**Calculated densities of states near the Fermi level: crystals that contain selenium**

Calculated densities of states near the Fermi level of 13 crystals that contain selenium are given below. Method: PBE. Program: FLEUR. Structures: relaxed with PBE+D3(BJ) prior to these calculations. The mean atomic mass is not a calculated result. It follows from the formula.

| crystal | mean atomic mass (u) | DOS within 0.2 eV of the Fermi level (states/eV per atom) |
|---|---|---|
| TiSeS (P3m1) | 53 | 0.248 |
| VMoSe3S (P3m1) | 69 | 0.328 |
| ReMoSeS3 (P3m1) | 76 | 0.597 |
| TaNbSe2S2 (C2/m) | 83 | 0.505 |
| AgSe3 (P4/mmm) | 86 | 0.435 |
| Ga2Te2Se (R-3m) | 95 | 0.388 |
| ReSeS (R3m) | 99 | 0.695 |
| ReMoSe4 (P-6m2) | 100 | 0.543 |
| HfSnSe4 (P2/m) | 102 | 0.227 |
| SnTeSe (P3m1) | 108 | 0.508 |
| ZrHfTe2Se2 (C2/m) | 114 | 0.195 |
| ReWSe4 (P-6m2) | 114 | 0.554 |
| Bi3Se4 (R-3m) | 135 | 0.396 |

- The highest density of states near the Fermi level belongs to ReSeS, at 0.695 states/eV per atom. The lowest belongs to ZrHfTe2Se2, at 0.195 states/eV per atom.
- For these crystals, density of states near the Fermi level and mean atomic mass are not related in any evident way.
- Mean density of states near the Fermi level: 0.597 states/eV per atom for the 4 crystals that contain rhenium, 0.359 states/eV per atom for the rest.